The data set covers 9 crystals of three elements. Their elastic constant C12, elastic constant C11 and formation energy are computed values, from PET-OMat-S calculations run in UPET.

| crystal | structure | C12 (GPa) | C11 (GPa) | formation energy (eV/atom) |
|---|---|---|---|---|
| CdPbTe2 | R3m | 21 | 32.2 | -0.3324 |
| CaGeP2 | P3m1 | 31 | 43.2 | -0.2404 |
| Mg2GaTl | F-43m | 44 | 36.5 | 0.0313 |
| NaSmS2 | P4/mmm | 45 | 96.4 | -1.7168 |
| AuBiSe2 | R-3m | 72 | 77.7 | -0.1182 |
| FeCo8Ni | P3m1 | 104 | 276.2 | 0.0130 |
| LuCd2Pt | P4/mmm | 117 | 109.7 | -0.5036 |
| Co3Ni3Ru | R3m | 129 | 360.5 | 0.0895 |
| FeNiIr2 | P4/mmm | 160 | 379.0 | -0.0414 |

At 160 GPa, the elastic constant C12 of FeNiIr2 is the highest in the table, whereas that of CdPbTe2, at 21 GPa, is the lowest. There is a broad tendency for a higher elastic constant C11 to go with a higher elastic constant C12.

The trend does not hold for CaGeP2 and Mg2GaTl. Although CaGeP2 has the higher elastic constant C11 of the two (43.2 GPa versus 36.5 GPa), its elastic constant C12 of 31 GPa is lower than that of Mg2GaTl (44 GPa). Of the crystals in the table, 3 contain nickel. Their mean elastic constant C12 is 131 GPa, whereas the others average 55 GPa.